**Films that contain lead: calculated work function, mean nearest-neighbour distance and band gap**

Calculated values of the work function, mean nearest-neighbour distance and band gap are reported for 9 films that contain lead. The unnamed code was used throughout, with r2SCAN as the method.

```
crystal          crystal structure                     film  work function (eV)  mean nearest-neighbour distance (Å)  band gap (eV)
Ge4Sn3Pb(100)                    –  11 Å, Pb at the surface                3.96                                2.705            0.0
RhPb(10-10)                 P6/mmm                   16.4 Å                4.07                                2.748            0.0
Pb5Se2O8(010)                    –  15 Å, Se at the surface                5.50                                2.192            0.0
MgPb(10-10)                   R-3m                    9.3 Å                3.75                                2.994            0.0
Ti4Si2GePb(010)                  –   7 Å, Pb at the surface                4.17                                2.637            0.0
NaPb3(111)              Cu3Au type                    8.4 Å                3.73                                3.373            0.0
ThPb(11-20)                   R-3m                    5.2 Å                3.24                                3.327            0.0
MoPb2(0001)                 P6_222                   15.1 Å                4.12                                2.873            0.0
YScPb(100)                  I4/mmm                    4.5 Å                3.36                                3.039            0.0
```

Crystals with a larger mean nearest-neighbour distance tend to have a smaller work function. This tendency does not hold for MoPb2(0001) and Ge4Sn3Pb(100). Although MoPb2(0001) has the larger mean nearest-neighbour distance of the two (2.873 Å against 2.705 Å), its work function, 4.12 eV, is larger than that of Ge4Sn3Pb(100), 3.96 eV. The largest mean nearest-neighbour distance in the table is found for NaPb3(111) (3.373 Å), and the smallest for Pb5Se2O8(010) (2.192 Å).